This screening covers 8 films with (11-20) faces. For each crystal, the electron affinity, band gap and mean nearest-neighbour distance were computed at the PBE+D3 level using CP2K 2026.2.

```
crystal         crystal structure    film  electron affinity (eV)  band gap (eV)  mean nearest-neighbour distance (Å)
LaLuO3(11-20)                P3m1   3.8 Å                     1.6            2.9                               2.1540
CdPbS2(11-20)                R-3m   8.0 Å                     3.5            1.2                               2.6306
BaGeF6(11-20)                R-3m   7.5 Å                     3.5            5.6                               1.9579
InSb(11-20)              wurtzite   7.0 Å                     4.1            0.8                               2.8559
HgCdTe2(11-20)               P3m1  11.5 Å                     4.1            1.0                               2.8124
Ga2AsN(11-20)                 R3m   7.3 Å                     4.4            0.5                               2.0666
GaInSbP(11-20)                R3m   6.4 Å                     4.5            0.4                               2.4938
CdHgSeS(11-20)                R3m   8.6 Å                     4.6            1.1                               2.5478
```

Of all crystals listed, BaGeF6(11-20) has the largest band gap (5.6 eV). GaInSbP(11-20) has the smallest band gap (0.4 eV). Crystals with a larger electron affinity tend to have a smaller band gap. The trend is not strict. Compare CdHgSeS(11-20) with InSb(11-20). The electron affinity is 4.6 eV for CdHgSeS(11-20) and 4.1 eV for InSb(11-20). The band gap, however, is 1.1 eV for CdHgSeS(11-20) and 0.8 eV for InSb(11-20), so that of CdHgSeS(11-20) is larger.